# Crystals of two elements, calculated minimum optical phonon frequency, density and heat capacity at 300 K

For 10 crystals of two elements, minimum optical phonon frequency, density and heat capacity at 300 K were calculated with PBEsol using VASP. The results are tabulated below.

| crystal | structure | min. optical phonon at Γ (cm⁻¹) | density (g/cm³) | isobaric heat capacity at 300 K (J/(K·mol of atoms)) |
|---|---|---|---|---|
| Ti2N | rutile | 76 | 5.0 | 19.5 |
| Ge2C | I4_1/amd | 45 | 5.8 | 20.2 |
| Ga2Se3 | R-3c | 53 | 5.9 | 24.4 |
| Cr3Si | Pm-3n | 217 | 6.9 | 21.6 |
| Ga3Ni2 | P-3m1 | 128 | 8.0 | 24.1 |
| Pd3Sn | Cu3Au type | 114 | 11.6 | 24.7 |
| TaNi3 | I4/mmm | 164 | 12.5 | 23.8 |
| CuW | P4/nmm | 83 | 14.8 | 24.6 |
| ScAu4 | I4/m | 78 | 16.1 | 25.1 |
| ZnPt3 | Cu3Au type | 112 | 18.6 | 25.2 |

The heat capacity at 300 K is highest for ZnPt3, at 25.2 J/(K·mol of atoms), and lowest for Ti2N, at 19.5 J/(K·mol of atoms). Crystals with a higher density mostly have a higher heat capacity at 300 K. TaNi3 departs from this. Its density is higher than that of Ga2Se3 (12.5 g/cm³ against 5.9 g/cm³), yet its heat capacity at 300 K is lower (23.8 J/(K·mol of atoms) against 24.4 J/(K·mol of atoms)).